Calculated mean nearest-neighbour distance and density of crystals of space group Pmn2_1

For 13 crystals of space group Pmn2_1, I ran CHGNet 0.3.0 calculations in the chgnet package and collected the mean nearest-neighbour distance and density in the table below. The mean atomic mass column needs no calculation, since it is fixed by the formula.

| crystal | mean nearest-neighbour distance (Å) | density (g/cm³) | mean atomic mass (u) |
|---|---|---|---|
| V2CoRuSi2 | 2.376 | 6.8 | 53.0 |
| CoSbS | 2.364 | 6.9 | 70.9 |
| NiPtSi2 | 2.364 | 9.3 | 77.5 |
| MoSnO4 | 2.054 | 6.2 | 46.4 |
| TiSnO4 | 1.997 | 5.5 | 38.4 |
| ZrGeO4 | 1.978 | 5.5 | 38.0 |
| HfGeO4 | 1.967 | 7.8 | 52.5 |
| InAlN2 | 1.967 | 5.4 | 42.5 |
| HfVO4 | 1.937 | 6.2 | 48.9 |
| TiGeO4 | 1.929 | 5.0 | 30.7 |
| MnNF | 1.928 | 4.6 | 29.3 |
| SnSiO4 | 1.874 | 5.7 | 35.1 |
| TaVO5 | 1.806 | 5.5 | 44.6 |

There is a tendency for the mean atomic mass to be higher where the mean nearest-neighbour distance is larger. Compare TiSnO4 with HfVO4: at 1.997 Å against 1.937 Å, the mean nearest-neighbour distance of TiSnO4 is larger, while its mean atomic mass of 38.4 u is lower than the 48.9 u of HfVO4.